This table gives calculated birefringence and refractive index for 9 crystals of three elements. All values come from LDA calculations that we run in Quantum ESPRESSO 7.5. We first relax all structures with PBEsol and then carry out the calculations on them.

| crystal | structure | birefringence, extraordinary less ordinary index | long-wavelength refractive index |
|---|---|---|---|
| NaAgBr2 | P4/mmm | 0.01 | 2.20 |
| Si5GeN8 | F-43m | 0.00 | 2.34 |
| Cs3BrCl2 | P-6m2 | 0.04 | 1.62 |
| LiBO2 | I-42d | 0.02 | 1.72 |
| CsMgF3 | cubic perovskite | 0.00 | 1.59 |
| LiInO2 | I4_1/amd | -0.01 | 2.11 |
| GaAl3N4 | Pm-3m | 0.00 | 2.40 |
| NaNO3 | R-3c | -0.23 | 1.52 |
| SrTiO3 | cubic perovskite | 0.00 | 2.51 |

Of all the crystals here, SrTiO3 shows the highest refractive index, at 2.51, while NaNO3 shows the lowest refractive index, at 1.52. The birefringence does not follow the refractive index in any clear way here.